# Gap between filled and empty levels, defect formation energy and maximum shift of a host atom of point defects in crystals that contain zinc

The table below collects the gap between filled and empty levels, defect formation energy and maximum shift of a host atom for 9 point defects in crystals that contain zinc, computed with PBE in VASP.

```
crystal     crystal structure                                                       defect  gap between filled and empty levels (eV)  defect formation energy (eV)  max. shift of a host atom (Å)
Mg2Zn3CdS6               P3m1                    S vacancy (site 6 of 6), cell of 35 atoms                                       1.7                          3.49                            0.8
Cu2ZnSnSe4                I-4                   Cu vacancy (site 1 of 2), cell of 31 atoms                                       0.0                          0.51                            0.1
ZnHgSeS                   R3m                                  S vacancy, cell of 27 atoms                                       1.2                          1.33                            0.6
MgZnTe2                Pmn2_1  Zn-on-Te antisite (next to 3 Mg and 1 Zn), cell of 32 atoms                                       0.7                          3.57                            1.2
ZnCd3SeS3                P3m1                    S vacancy (site 3 of 3), cell of 31 atoms                                       1.2                          2.75                            0.5
Zn5Se4S                   R3m                   Zn vacancy (site 5 of 5), cell of 29 atoms                                       0.0                          3.15                            0.1
ZnSnO3                    R-3                             O interstitial, cell of 41 atoms                                       0.9                          2.15                            0.7
Zn5TeSeS3                 R3m                    S vacancy (site 3 of 3), cell of 29 atoms                                       0.1                          3.39                            0.8
Mg2Zn3CdO6               P3m1            Cd-on-Mg antisite (site 1 of 2), cell of 36 atoms                                       0.6                          3.32                            0.3
```

Most of the time, the crystal with the higher defect formation energy is also the one with the larger maximum shift of a host atom. Not every pair fits. With 3.15 eV, the Zn vacancy in Zn5Se4S has a higher defect formation energy than the S vacancy in ZnHgSeS (1.33 eV), and still its maximum shift of a host atom of 0.1 Å is smaller than that of the S vacancy in ZnHgSeS, 0.6 Å.

Here we treat the defects as neutral, and the energies assume atoms are exchanged with the pure elements.